### Effective hole mass, energy above the bulk and band gap for a set of sheets that contain titanium

For 9 sheets that contain titanium we calculated the effective hole mass, energy above the bulk and band gap with PBE+D3(BJ), running VASP 6.6.1, and the results are summarised below.

| crystal | form | hole mass (mₑ) | energy above the bulk (J/m²) | band gap (eV) |
|---|---|---|---|---|
| ZrHf2Ti2S10 | 2 layers | 0.217 | 0.461 | 0.5 |
| Hf2TiS6 | single layer | 0.220 | 0.424 | 0.6 |
| ZrHf2TiS8 | 2 layers | 0.233 | 0.452 | 0.6 |
| Hf4TiS10 | 2 layers | 0.238 | 0.443 | 0.6 |
| TiSn2S6 | single layer | 0.309 | 0.354 | 0.6 |
| TiPt2Se4S2 | single layer | 0.329 | 0.534 | 0.5 |
| ZrHf2TiBr4N4 | 2 layers | 0.367 | 0.275 | 1.1 |
| TiPbCl6 | 2 layers | 1.802 | 0.192 | 2.0 |
| Ti2CO2 | single layer | 5.046 | 0.554 | 1.1 |

Crystals with a larger effective hole mass tend to have a larger band gap as well. Compare TiPt2Se4S2 and Hf2TiS6: 0.329 mₑ against 0.220 mₑ for the effective hole mass, but 0.5 eV against 0.6 eV for the band gap, so the band gap of TiPt2Se4S2 is smaller despite its larger effective hole mass.

The largest effective hole mass belongs to Ti2CO2 (5.046 mₑ), the smallest effective hole mass to ZrHf2Ti2S10 (0.217 mₑ). The 6 crystals that contain sulfur have a mean effective hole mass of 0.258 mₑ, against 2.405 mₑ for the rest.